## Crystals of space group P4/mmm that contain oxygen: minimum direct gaps

For 6 crystals of space group P4/mmm that contain oxygen, we calculate the minimum direct gaps with LDA, running the calculations in FLEUR MaX-R8.1, and collect the results in the table below. The mean atomic mass is simple arithmetic on the formula, not an output of the calculations.

\begin{tabular}{lrr}
\hline
crystal & minimum direct gap (eV) & mean atomic mass (u) \\
\hline
Ba2TaAlO6 & 1.19 & 57.86 \\
Cs2TaNbO6 & 1.31 & 63.57 \\
TaAlPb2O6 & 1.35 & 71.83 \\
Ba2ZrTiO6 & 1.98 & 50.97 \\
K2TaNbO6 & 2.00 & 44.80 \\
KLaTi2O6 & 2.01 & 36.97 \\
\hline
\end{tabular}

Crystals with a larger minimum direct gap mostly have a lower mean atomic mass. The trend does not hold for TaAlPb2O6 and Ba2TaAlO6. The minimum direct gap of TaAlPb2O6 (1.35 eV) exceeds that of Ba2TaAlO6 (1.19 eV), while the mean atomic mass of TaAlPb2O6 (71.83 u) is higher than the 57.86 u of Ba2TaAlO6. KLaTi2O6 has the largest minimum direct gap in the table, 2.01 eV, while Ba2TaAlO6 has the smallest, 1.19 eV. The minimum direct gap barely separates Ba2ZrTiO6 (1.98 eV) from KLaTi2O6 (2.01 eV). The mean atomic mass does, with 50.97 u against 36.97 u.